Calculations with PBE in VASP 6.6.1 have now been completed for 9 films that contain hafnium, and the table presents the resulting ionisation energy and minimum direct gap. The structures used here were relaxed beforehand with PBEsol.

```
crystal,crystal structure,film,ionisation energy (eV),minimum direct gap (eV)
BaHfN2(11-20),R3m,5.5 Å,2.7,0.2
HfO2(010),P2_1/c,5.2 Å,3.9,1.9
Hf2NiPtGe2(11-20),R3m,4.2 Å,4.1,0.3
ZrHfS4(010),P2_1/m,5.6 Å,5.0,0.8
RbHfAgTe3(010),P2_1/m,4.2 Å,5.2,1.5
Y2HfSiO7(010),Cm,13.8 Å,5.6,4.0
Cs2HfCl6(111),Fm-3m,5.9 Å,6.8,4.4
HfTiO4(100),Pmn2_1,7.8 Å,7.4,3.9
HfSiO4(110),I4_1/amd,4.7 Å,7.8,4.0
```

The largest minimum direct gap in the table belongs to Cs2HfCl6(111) (4.4 eV), the smallest to BaHfN2(11-20) (0.2 eV). On the whole, minimum direct gap and ionisation energy move in the same direction across the table, although individual crystals depart from this. This does not hold for HfO2(010) and ZrHfS4(010). The minimum direct gap is 1.9 eV for HfO2(010) and 0.8 eV for ZrHfS4(010), while the ionisation energy is 3.9 eV and 5.0 eV, so the ionisation energy of HfO2(010) is lower. Taking separately the 4 crystals that contain oxygen, one obtains a mean minimum direct gap of 3.5 eV. The other crystals give a mean of 1.4 eV.